Table: ionisation energy and band gap for films with (11-20) faces

The table lists ionisation energy and band gap for 12 films with (11-20) faces, calculated with r2SCAN in VASP 6.6.1.

```
crystal	crystal structure	film	ionisation energy (eV)	band gap (eV)
Si4C(11-20)	R3m	3.5 Å	5.225	0.8
MgCdSeS(11-20)	P3m1	10.4 Å	6.166	2.5
InSb(11-20)	wurtzite	9.2 Å	4.989	1.3
NaSbO3(11-20)	R-3	10.7 Å	7.336	2.7
HfSiC2(11-20)	R3m	9.8 Å	3.798	1.0
CaZrNi2Sb2(11-20)	R3m	8.7 Å	3.787	0.3
Pb2TeS(11-20)	R-3m	8.7 Å	4.822	1.4
GaCuO2(11-20)	R-3m	8.9 Å	4.764	1.0
Mg3Se2S(11-20)	P3m1	4.1 Å	6.356	3.4
MgCdTe2(11-20)	R3m	9.2 Å	5.851	2.4
ScInO3(11-20)	P3m1	10.1 Å	4.550	2.2
MgCdSe2(11-20)	R3m	6.5 Å	6.095	2.5
```

The largest band gap belongs to Mg3Se2S(11-20) (3.4 eV), the smallest to CaZrNi2Sb2(11-20) (0.3 eV). As a rule, where the band gap is larger, the ionisation energy is higher too. Not every pair follows the rule. The band gap of ScInO3(11-20) is larger than that of Si4C(11-20), 2.2 eV against 0.8 eV, yet its ionisation energy, 4.550 eV, is lower than that of Si4C(11-20), 5.225 eV. The 4 crystals that contain magnesium have a mean band gap of 2.7 eV, the rest 1.3 eV.